### Effective hole mass, density and effective electron mass of crystals of space group Pa-3

The table lists the effective hole mass, density and effective electron mass of 7 crystals of space group Pa-3, calculated with r2SCAN in VASP 6.6.1.

| crystal | hole mass (mₑ) | density (g/cm³) | electron mass (mₑ) |
|---|---|---|---|
| CaTe2 | 0.964 | 4.500 | 1.18 |
| SnTe2O6 | 7.712 | 5.072 | 0.54 |
| MgTe2 | 0.563 | 5.237 | 0.51 |
| AlHO2 | 1.132 | 3.712 | 0.38 |
| RuS2 | 0.974 | 6.148 | 0.37 |
| PtP2 | 0.224 | 9.111 | 0.23 |
| SnO2 | 2.192 | 7.554 | 0.17 |

In general, where the density is higher, the effective electron mass is smaller. One exception is SnTe2O6 compared with AlHO2. Its density is higher (5.072 g/cm³ against 3.712 g/cm³), while its effective electron mass is larger (0.54 mₑ against 0.38 mₑ). The density ranges from 3.712 g/cm³ for AlHO2 up to 9.111 g/cm³ for PtP2.